Calculated Poisson's ratio, mean nearest-neighbour distance, transverse speed of sound and elastic constant C33 of crystals that contain silicon

The table below lists the Poisson's ratio, mean nearest-neighbour distance, transverse speed of sound and elastic constant C33 of 7 crystals that contain silicon, as calculated with PET-OMAD-S in UPET.

| crystal | structure | Poisson's ratio | mean nearest-neighbour distance (Å) | transverse speed of sound (km/s) | C33 (GPa) |
|---|---|---|---|---|---|
| SiO2 | P4_12_12 | −0.2656 | 1.6206 | 4.11 | 40 |
| ZnSiN2 | P3m1 | 0.2792 | 1.7811 | 4.42 | 387 |
| VWSi2C4 | P3m1 | 0.3447 | 1.9092 | 3.47 | 418 |
| HfV2SiC4 | P3m1 | 0.3221 | 1.9445 | 3.41 | 254 |
| Cd2SiSnP4 | I-4 | 0.3037 | 2.3621 | 2.69 | 97 |
| Nb2SiC | P4/mmm | 0.3099 | 2.3933 | 3.64 | 425 |
| BaAlSi | P-6m2 | 0.1959 | 2.8328 | 2.99 | 68 |

The highest elastic constant C33 in the table belongs to Nb2SiC (425 GPa). The lowest belongs to SiO2 (40 GPa). As a rule, though not without exceptions, the crystals with the higher Poisson's ratio are also those with the higher elastic constant C33. This does not hold for VWSi2C4 and Nb2SiC. The Poisson's ratio is 0.3447 for VWSi2C4 and 0.3099 for Nb2SiC, whereas the elastic constant C33 is 418 GPa for VWSi2C4 and 425 GPa for Nb2SiC, so that the elastic constant C33 of VWSi2C4 is lower. Separating the 3 crystals that contain carbon from the rest gives mean elastic constants C33 of 366 GPa and 148 GPa, respectively.